**Density and volume per atom of crystals with the zinc-blende structure**

This page collects the calculated density and volume per atom of 7 crystals with the zinc-blende structure, obtained with RPBE+D3(BJ) in the unnamed code. Unlike the other columns, the mean atomic mass is taken from the formula.

```
crystal  density (g/cm³)  mean atomic mass (u)  volume per atom (Å³)
MgS                 2.27                 28.18                  20.6
BP                  3.27                 20.89                  10.6
BN                  3.60                 12.41                   5.7
CdS                 5.14                 72.23                  23.3
ZnSe                5.76                 72.18                  20.8
BAs                 5.79                 42.87                  12.3
GaSb                6.19                 95.74                  25.7
```

The largest volume per atom belongs to GaSb at 25.7 Å³, the smallest volume per atom to BN at 5.7 Å³. A larger volume per atom tends to go with a higher mean atomic mass. MgS goes against this: its volume per atom is larger than that of BAs (20.6 Å³ against 12.3 Å³), yet its mean atomic mass is lower (28.18 u against 42.87 u).